Crystals of space group Cm: minimum direct gap, formation energy and effective electron mass

For 8 crystals of space group Cm, the minimum direct gap, formation energy and effective electron mass were calculated with GPAW 26.7.0 at the PBE+D3(BJ) level and are given in the table.

| crystal | minimum direct gap (eV) | formation energy (eV/atom) | electron mass (mₑ) |
|---|---|---|---|
| In2SbBr | 0.4 | -0.248 | 0.21 |
| Bi2IBr | 0.4 | -0.561 | 0.23 |
| Al2SbBr | 0.5 | -0.170 | 0.49 |
| Ga3TeSe2 | 0.6 | -0.470 | 0.10 |
| Hf2TiSnS8 | 0.6 | -1.307 | 0.53 |
| Mg2Cd2TeSe3 | 1.2 | -0.799 | 0.14 |
| AlCuBr2Cl2 | 1.5 | -1.049 | 0.40 |
| ZrHf3N4Cl4 | 2.4 | -1.944 | 0.93 |

The minimum direct gap and the formation energy tend to change in opposite directions: crystals with a larger minimum direct gap mostly have a lower formation energy. One exception is Al2SbBr. Its minimum direct gap is larger than that of Bi2IBr (0.5 eV against 0.4 eV), but its formation energy, -0.170 eV/atom, is higher than that of Bi2IBr, -0.561 eV/atom.